Listed in the table are the density of states near the Fermi level and surface energy of 7 films that contain zirconium, computed with PBE using the GPAW code.

| crystal | crystal structure | film | DOS within 0.2 eV of the Fermi level (states/eV per atom) | surface energy (J/m²) |
|---|---|---|---|---|
| ZrBrCl(100) | P4/nmm | 9.3 Å | 0.9 | -0.297 |
| ZrTiN2(110) | P4/mmm | 11.1 Å | 0.4 | 1.223 |
| ZrWSi2Ge2(010) | Amm2 | 7.1 Å | 0.7 | 1.500 |
| Zr2CuOs(110) | P4/mmm | 6.9 Å | 0.8 | 1.623 |
| ZrAl2(10-10) | P6_3/mmc | 9.2 Å | 0.6 | 1.675 |
| Zr3Si2(100) | P4/mbm | 3.6 Å | 1.2 | 2.267 |
| ZrVSi(100) | P4/nmm | 11.1 Å | 0.8 | 2.460 |

We looked for a connection between density of states near the Fermi level and surface energy in these data but found none that is clear.